Below are 7 crystals that contain hafnium. Their mean nearest-neighbour distance, effective hole mass and minimum direct gap come from PBEsol calculations carried out in VASP 6.6.1.

| crystal | structure | mean nearest-neighbour distance (Å) | hole mass (mₑ) | minimum direct gap (eV) |
|---|---|---|---|---|
| BaHfS3 | P4mm | 2.66 | 0.6 | 0.919 |
| HfSnS4 | Pmmn | 2.47 | 0.8 | 0.814 |
| HfSn2Pb3O9 | P4/mmm | 2.21 | 1.7 | 2.461 |
| SrHf2PbO6 | Amm2 | 2.15 | 0.6 | 3.532 |
| Hf2SnPb3O9 | P3m1 | 2.11 | 0.9 | 2.966 |
| Zr2HfSiO8 | Pmm2 | 1.98 | 1.3 | 1.761 |
| Hf3SiO8 | P2/m | 1.95 | 2.0 | 2.914 |

Among these crystals, Hf3SiO8 has the smallest mean nearest-neighbour distance, 1.95 Å, while that of BaHfS3 is largest, 2.66 Å. The effective hole mass and the mean nearest-neighbour distance tend to move in opposite directions: a larger effective hole mass usually means a smaller mean nearest-neighbour distance. The tendency does not hold for HfSn2Pb3O9 and Hf2SnPb3O9. Although HfSn2Pb3O9 has the larger effective hole mass, 1.7 mₑ compared with 0.9 mₑ, its mean nearest-neighbour distance of 2.21 Å is larger than the 2.11 Å of Hf2SnPb3O9.